**Minimum direct gap and volume per atom across crystals that contain oxygen**

The rows hold 15 crystals that contain oxygen. Their minimum direct gap and volume per atom are calculated values, obtained with BLYP in Quantum ESPRESSO. Mean atomic mass comes from the formula alone, not from the calculations.

```
crystal	structure	mean atomic mass (u)	minimum direct gap (eV)	volume per atom (Å³)
LaOF	P4/nmm	57.97	4.5	16.9
LaOF	R-3m	57.97	4.2	16.7
LaOF	half-Heusler	57.97	4.6	16.5
YCuO2	P6_3/mmc	46.11	2.7	16.1
SrHfO3	cubic perovskite	62.82	4.1	14.6
Mg2HfTiO6	Fm-3m	37.10	1.2	12.7
ScGaCu2O4	P-3m1	38.22	1.3	12.7
ScNbO4	P2/c	33.64	3.4	12.2
YNbO4	P-4m2	40.97	2.0	12.1
LuNbO4	P-4m2	55.31	2.0	11.7
ZrSiO4	Cmmm	30.55	1.5	10.8
TiGeO4	Cmmm	30.75	1.2	10.6
SnSiO4	Cmmm	35.13	1.6	10.5
YAl3O6	R3	26.58	5.0	10.2
Al2O3	R-3c	20.39	5.8	9.0
```

Sort the rows by volume per atom, and the mean atomic mass mostly rises along with it. Mg2HfTiO6 breaks the tendency. With 12.7 Å³, its volume per atom is larger than the 11.7 Å³ of LuNbO4. Its mean atomic mass of 37.10 u is lower than the 55.31 u of LuNbO4. A further exception: LaOF (P4/nmm) has a larger volume per atom than SrHfO3 (16.9 Å³ vs. 14.6 Å³), but its mean atomic mass is lower (57.97 u vs. 62.82 u). At the top for volume per atom stands LaOF (P4/nmm), with 16.9 Å³. At the bottom stands Al2O3, with 9.0 Å³. Of the crystals, 3 contain lanthanum. Their mean volume per atom is 16.7 Å³, against 11.9 Å³ for the others.